### Elastic constant C13, bulk modulus, elastic constant C11 and effective hole mass of crystals that contain indium

I calculated elastic constant C13, bulk modulus, elastic constant C11 and effective hole mass for 8 crystals that contain indium with PBE, using VASP 6.6.1. The results are collected in the table below.

```
crystal    structure  C13 (GPa)  bulk modulus (GPa)  C11 (GPa)  hole mass (mₑ)
AlIn2As2P       P3m1         31               58.99     106.99           0.084
Al2GaInN4      P-4m2        132              167.87     324.63           0.455
AlInP2           R3m         37               69.90     127.37           0.246
Y2InN3         P-3m1         80              157.42     304.46           0.463
AlInCu2S4      P-3m1         46               65.62      83.82           0.782
MgAlInO4         R3m        107              157.12     243.25           2.646
YScInN3        P-3m1         84              169.62     330.59           0.429
Y2ScInN4        R-3m         84              167.71     325.97           0.561
```

The highest bulk modulus in the table belongs to YScInN3 (169.62 GPa), the lowest to AlIn2As2P (58.99 GPa). As a rule, the bulk modulus is higher where the elastic constant C11 is higher, though not in every case. An exception is AlIn2As2P: its elastic constant C11 (106.99 GPa) is higher than that of AlInCu2S4 (83.82 GPa), yet its bulk modulus (58.99 GPa) is lower than that of AlInCu2S4 (65.62 GPa). For the 4 crystals that contain nitrogen, the bulk modulus averages 165.66 GPa. For all other crystals in the table it averages 87.91 GPa. These calculations do not show whether all of these crystals can be made, and some of them exist only on paper.